Minimum direct gap, onset of strong absorption and formation energy of crystals that contain selenium from calculation

Collected here are the minimum direct gap, onset of strong absorption and formation energy of 6 crystals that contain selenium. None of the values is taken from experiment, since each was obtained in an r2SCAN+D3(BJ) calculation with VASP.

```json
[
  {"crystal": "Bi3SbTe4Se2", "structure": "Pm", "minimum direct gap (eV)": 0.4, "onset of absorption above 10 per μm (eV)": 1.32, "formation energy (eV/atom)": -0.3058},
  {"crystal": "SbAs3Te4Se2", "structure": "Pm", "minimum direct gap (eV)": 0.5, "onset of absorption above 10 per μm (eV)": 0.92, "formation energy (eV/atom)": -0.0755},
  {"crystal": "Ga3SbTe4Se2", "structure": "Pm", "minimum direct gap (eV)": 0.8, "onset of absorption above 10 per μm (eV)": 1.16, "formation energy (eV/atom)": -0.2903},
  {"crystal": "Sc3SbTe4Se2", "structure": "Pm", "minimum direct gap (eV)": 0.8, "onset of absorption above 10 per μm (eV)": 1.77, "formation energy (eV/atom)": -1.2441},
  {"crystal": "Bi2TeSe2", "structure": "R-3m", "minimum direct gap (eV)": 1.0, "onset of absorption above 10 per μm (eV)": 1.47, "formation energy (eV/atom)": -0.3466},
  {"crystal": "MoSe2", "structure": "P6_3/mmc", "minimum direct gap (eV)": 1.5, "onset of absorption above 10 per μm (eV)": 1.70, "formation energy (eV/atom)": -0.7523}
]
```

Of all the crystals listed, Sc3SbTe4Se2 shows the highest onset of strong absorption (1.77 eV) and SbAs3Te4Se2 the lowest (0.92 eV). If the rows are arranged by increasing formation energy, the onset of strong absorption values fall into exactly reversed order, with no crystal out of place.